## Calculated values: refractive index at 589 nm, extinction coefficient at 589 nm, density and volume per atom of crystals that contain iron

The table lists the refractive index at 589 nm, extinction coefficient at 589 nm, density and volume per atom of 10 crystals that contain iron, calculated with PBEsol in VASP.

| crystal | structure | refractive index at 589 nm | extinction coefficient at 589 nm | density (g/cm³) | volume per atom (Å³) |
|---|---|---|---|---|---|
| TaFePb2O6 | P4/mmm | 2.9 | 0.3 | 9.90 | 12.539 |
| In12FeOs3 | Amm2 | 4.9 | 1.8 | 9.51 | 21.872 |
| FeNi6Sn | P4/mmm | 2.3 | 4.2 | 9.48 | 11.530 |
| In6FeOs | Pmn2_1 | 5.0 | 2.1 | 9.07 | 21.393 |
| Fe4Co2SiGe | Pmn2_1 | 3.1 | 4.1 | 8.43 | 10.878 |
| Fe2CoSi | F-43m | 3.5 | 4.2 | 7.79 | 10.589 |
| FeRuSi4 | Pmma | 4.1 | 1.8 | 5.63 | 13.232 |
| FeRuSi4 | P4/mmm | 3.9 | 1.9 | 5.62 | 13.253 |
| Ti2FeNiO6 | R3 | 3.2 | 0.6 | 5.09 | 9.991 |
| FeSi2 | P4/mmm | 3.9 | 2.2 | 5.08 | 12.217 |

In6FeOs shows the highest refractive index at 589 nm in the table (5.0), while FeNi6Sn shows the lowest refractive index at 589 nm (2.3). The volume per atom and the refractive index at 589 nm tend to rise together in this table. TaFePb2O6 has a larger volume per atom than Fe2CoSi (12.539 Å³ against 10.589 Å³), yet its refractive index at 589 nm is lower, at 2.9 against 3.5.